This table holds calculated distance to the site's neighbours and maximum gap near the Fermi level for 11 point defects in crystals that contain oxygen. The calculations were done in VASP 6.6.1 at the PBE+D3(BJ) level.

| crystal | crystal structure | defect | mean distance to neighbours (Å) | max. gap near the Fermi level (eV) |
|---|---|---|---|---|
| H2O | I4_1/amd | 25% N | 1.040 | 3.342 |
| Al3InO6 | R3 | Sn-doped, cell of 40 atoms | 2.088 | 3.066 |
| ZrO2 | CdI2 type | 5.56% N | 2.176 | 2.486 |
| SbOF | Pnma | Se-doped, cell of 24 atoms | 2.600 | 2.397 |
| LuScBr2O2 | P4mm | Te-doped, cell of 24 atoms | 3.374 | 2.076 |
| AlInO3 | R3m | 8.33% N | 1.912 | 1.647 |
| CdH2O2 | P-3m1 | Ga-doped, cell of 45 atoms | 2.036 | 1.634 |
| HfTiGe2O8 | Pmm2 | 6.25% Cl | 2.494 | 1.413 |
| Hg2SiO4 | Fddd | Al-doped, cell of 28 atoms | 1.780 | 1.133 |
| ZnSn3O4 | I4mm | 8.33% Sb | 2.117 | 1.101 |
| CrO3 | Ama2 | 4.17% N | 1.618 | 1.012 |

In this table, the distance to the site's neighbours and the maximum gap near the Fermi level show no clear relation. The largest distance to the site's neighbours in the table belongs to Te-doped LuScBr2O2, at 3.374 Å. The smallest belongs to H2O with 25% N, at 1.040 Å. Sn-doped Al3InO6 and ZnSn3O4 with 8.33% Sb have nearly the same distance to the site's neighbours (2.088 Å and 2.117 Å) but clearly different maximum gap near the Fermi level (3.066 eV and 1.101 eV).